### Sheets that contain molybdenum: calculated electron affinity, ionisation energy and mean nearest-neighbour distance

The table lists the electron affinity, ionisation energy and mean nearest-neighbour distance of 10 sheets that contain molybdenum, as calculated at the PBEsol level with VASP.

\begin{tabular}{lrrr}
\hline
crystal & electron affinity (eV) & ionisation energy (eV) & mean nearest-neighbour distance (Å) \\
\hline
Ta2MoS6 & 5.68 & 5.9 & 2.424 \\
HfMoSnS6 & 5.49 & 5.7 & 2.449 \\
IrMoSe4 & 4.40 & 4.6 & 2.518 \\
WMo3S8 & 4.08 & 5.9 & 2.392 \\
Mo3Se2S4 & 3.96 & 5.7 & 2.417 \\
WMo2Te6 & 3.71 & 4.9 & 2.707 \\
W2MoSe6 & 3.63 & 5.2 & 2.521 \\
WMoTe2Se2 & 3.63 & 5.0 & 2.582 \\
W3MoTe8 & 3.61 & 4.8 & 2.710 \\
W2MoTe2Se2S2 & 3.59 & 5.1 & 2.488 \\
\hline
\end{tabular}

The extremes of the mean nearest-neighbour distance are given by W3MoTe8 with 2.710 Å at the upper end and by WMo3S8 with 2.392 Å at the lower end. The mean nearest-neighbour distance and the ionisation energy are found to change in opposite directions in most cases. Not every pair fits. For WMo2Te6 the mean nearest-neighbour distance is 2.707 Å and the ionisation energy is 4.9 eV. For IrMoSe4 they are 2.518 Å and 4.6 eV. The ionisation energy of WMo2Te6 is higher, although its mean nearest-neighbour distance is larger.